# Computed mean nearest-neighbour distance and elastic constant C13 for crystals of space group I4/mmm

I calculated the mean nearest-neighbour distance and elastic constant C13 of 7 crystals of space group I4/mmm with optB88-vdW, using CP2K 2026.2, and collect the results in the table below.

| crystal | mean nearest-neighbour distance (Å) | C13 (GPa) |
|---|---|---|
| Zr2Pd | 2.914 | 107 |
| Ba2ZrO4 | 2.282 | 64 |
| Ba2HfO4 | 2.270 | 64 |
| Hf2Pd | 2.887 | 118 |
| Ba2TiO4 | 2.233 | 62 |
| K2PtH4 | 1.995 | 13 |
| Rb2PtH4 | 2.039 | 12 |

Of the crystals in the table, Zr2Pd has the largest mean nearest-neighbour distance, 2.914 Å, and K2PtH4 has the smallest, 1.995 Å. Crystals with a higher elastic constant C13 tend to have a larger mean nearest-neighbour distance as well, although the trend is not strict. The trend breaks down for Hf2Pd relative to Zr2Pd. Its elastic constant C13 is higher, at 118 GPa against 107 GPa, but its mean nearest-neighbour distance is smaller, at 2.887 Å against 2.914 Å. The series Ba2TiO4 2.233 Å, Ba2ZrO4 2.282 Å, Ba2HfO4 2.270 Å differs only in one element, taken down a group, but the mean nearest-neighbour distance shows no steady trend along it.